Calculated mean nearest-neighbour distance and surface energy for films with (10-11) faces

The data cover 8 films with (10-11) faces. For each one the table gives the mean nearest-neighbour distance and surface energy. We calculated them with PET-OMat-S, using UPET.

<table>
<tr><th>crystal</th><th>crystal structure</th><th>film</th><th>mean nearest-neighbour distance (Å)</th><th>surface energy (J/m²)</th></tr>
<tr><td>B6P(10-11)</td><td>R-3m</td><td>9.5 Å</td><td>1.7564</td><td>3.16</td></tr>
<tr><td>NbB2(10-11)</td><td>P6/mmm</td><td>4.2 Å</td><td>1.9063</td><td>2.13</td></tr>
<tr><td>HfB2(10-11)</td><td>P6/mmm</td><td>6.4 Å</td><td>1.9886</td><td>2.70</td></tr>
<tr><td>TiCo6Ge6(10-11)</td><td>P6/mmm</td><td>3.8 Å</td><td>2.3193</td><td>1.35</td></tr>
<tr><td>Rh(10-11)</td><td>hcp</td><td>10.3 Å</td><td>2.6637</td><td>2.12</td></tr>
<tr><td>GeSb2Te4(10-11)</td><td>R-3m</td><td>7.3 Å</td><td>2.8571</td><td>0.16</td></tr>
<tr><td>AgAu(10-11)</td><td>R-3m</td><td>7.5 Å</td><td>2.8715</td><td>0.80</td></tr>
<tr><td>Ag2Au(10-11)</td><td>CdI2 type</td><td>12.0 Å</td><td>2.8981</td><td>0.68</td></tr>
</table>

Ag2Au(10-11) has the largest mean nearest-neighbour distance in the table, 2.8981 Å. B6P(10-11) has the smallest mean nearest-neighbour distance, 1.7564 Å. The table shows a trend. Where the surface energy is higher, the mean nearest-neighbour distance is mostly smaller.

Compare HfB2(10-11) and NbB2(10-11). HfB2(10-11) has the higher surface energy, 2.70 J/m² against 2.13 J/m². But its mean nearest-neighbour distance is larger, 1.9886 Å against 1.9063 Å. Compare NbB2(10-11) (surface energy 2.13 J/m², mean nearest-neighbour distance 1.9063 Å) with Rh(10-11) (surface energy 2.12 J/m², mean nearest-neighbour distance 2.6637 Å). The surface energy is close, the mean nearest-neighbour distance is clearly different.